### Table of distance to the site's neighbours, substitution energy and change in volume per atom for molybdenum-doped crystals

For 12 molybdenum-doped crystals, the distance to the site's neighbours, substitution energy and change in volume per atom below were calculated with SevenNet-l3i5 using SevenNet 0.13.0.

```
crystal   crystal structure                      defect  mean distance to neighbours (Å)  substitution energy (eV)  change in volume (%)
TiVSi4               P2_1/m  Mo-doped, cell of 24 atoms                            2.634                      -0.1                   1.0
FeNi3B4                  Pm  Mo-doped, cell of 32 atoms                            2.264                       0.1                   2.5
CrIr3            Cu3Au type  Mo-doped, cell of 32 atoms                            2.744                       0.2                   0.8
Ti3NbSi8                 Cm  Mo-doped, cell of 24 atoms                            2.657                       0.3                  -0.4
HfFe2           cubic Laves  Mo-doped, cell of 24 atoms                            2.512                       0.6                   1.4
LuVS4              I4_1/amd  Mo-doped, cell of 36 atoms                            2.194                       0.7                   0.7
TaNb2CN2              P-6m2  Mo-doped, cell of 24 atoms                            2.282                       0.9                  -0.5
Al2Fe6C              P4/mmm  Mo-doped, cell of 36 atoms                            2.027                       1.1                   1.8
ZrTi2H3                Ama2  Mo-doped, cell of 24 atoms                            1.894                       1.3                  -3.4
TaRuSb         half-Heusler  Mo-doped, cell of 24 atoms                            2.711                       1.4                   0.3
HfB2                 P6/mmm  Mo-doped, cell of 24 atoms                            2.486                       1.8                  -1.8
ZrNi5                 F-43m  Mo-doped, cell of 24 atoms                            2.750                       2.4                  -1.7
```

Mo-doped ZrNi5 has the highest substitution energy in the table (2.4 eV), Mo-doped TiVSi4 the lowest substitution energy (-0.1 eV). Where the change in volume per atom is larger, the substitution energy is mostly lower. Against this, Mo-doped Al2Fe6C has a larger change in volume per atom than Mo-doped Ti3NbSi8 (1.8 % against -0.4 %) but a higher substitution energy (1.1 eV against 0.3 eV). All defects are neutral. Their energies are for atoms exchanged with the pure elements.